**Results for films that contain oxygen: band gap, ionisation energy and electron affinity**

For this part of the work we calculated the band gap, ionisation energy and electron affinity of 13 films that contain oxygen, using r2SCAN as implemented in the unnamed plane-wave code, and the results are collected in the table below. The structures used here were relaxed beforehand with PBE.

| crystal | crystal structure | film | band gap (eV) | ionisation energy (eV) | electron affinity (eV) |
|---|---|---|---|---|---|
| YTaO4(001) | P2_1 | 10.8 Å | 2.95 | 3.67 | 0.7 |
| RbScO2(11-20) | P6_3/mmc | 4.9 Å | 2.30 | 3.15 | 0.8 |
| Sr2ZrHfO6(100) | I4/m | 11.6 Å | 4.37 | 6.18 | 1.8 |
| KBrO3(11-20) | R3m | 18.1 Å | 4.51 | 6.65 | 2.1 |
| SrMgO2(001) | Pnma | 11.4 Å | 3.26 | 5.75 | 2.5 |
| LiNbO3(11-20) | R3c | 10.4 Å | 3.55 | 6.99 | 3.4 |
| V2Cd2O7(110) | C2/m | 5.5 Å | 2.94 | 7.58 | 4.6 |
| MgGeO3(001) | C2/m | 11.5 Å | 1.93 | 6.62 | 4.7 |
| TiVO4(100) | I-4m2 | 3.8 Å | 0.31 | 5.03 | 4.7 |
| Ni2O3(0001) | R-3c | 8.8 Å | 0.65 | 5.54 | 4.9 |
| TiWO5(100) | Pmn2_1 | 9.5 Å | 1.52 | 6.91 | 5.4 |
| ZnSnO3(001) | C2/m | 22.9 Å | 2.01 | 8.02 | 6.0 |
| SnO2(100) | P4_2/nmc | 10.8 Å | 0.76 | 6.97 | 6.2 |

Among these crystals, SnO2(100) has the largest electron affinity, at 6.2 eV, while YTaO4(001) has the smallest, at 0.7 eV. On the whole, crystals with a larger band gap tend to have a smaller electron affinity, although the trend is not without exceptions. The comparison between LiNbO3(11-20) and RbScO2(11-20) runs the other way. Although the band gap of LiNbO3(11-20) is larger, at 3.55 eV against 2.30 eV, its electron affinity is larger, at 3.4 eV against 0.8 eV. Although the band gap of YTaO4(001) (2.95 eV) is very close to that of V2Cd2O7(110) (2.94 eV), the two differ clearly in electron affinity, with 0.7 eV against 4.6 eV.